Crystals of space group P-6m2 that contain gallium compared by density and formation energy

Using UPET 0.3.1 and PET-MAD-S 1.6, the density and formation energy were calculated for 8 crystals of space group P-6m2 that contain gallium, as listed in the table below.

| crystal | density (g/cm³) | formation energy (eV/atom) |
|---|---|---|
| Mg14AlGa | 2.1 | 0.00 |
| Sc2GaN3 | 4.4 | −1.49 |
| HfGaP2F | 5.8 | −1.12 |
| Ga3InC3 | 6.0 | 0.57 |
| HfGaAs2F | 6.8 | −1.01 |
| Ga5Hg | 7.9 | 0.17 |
| HfGaN2F | 8.2 | −1.39 |
| GaAg2Sn | 8.5 | 0.12 |

The density ranges from 2.1 g/cm³ for Mg14AlGa up to 8.5 g/cm³ for GaAg2Sn. Knowing the formation energy of a crystal in this table tells you little about its density. The series HfGaN2F 8.2 g/cm³, HfGaP2F 5.8 g/cm³, HfGaAs2F 6.8 g/cm³ shows no steady trend in the density down the group.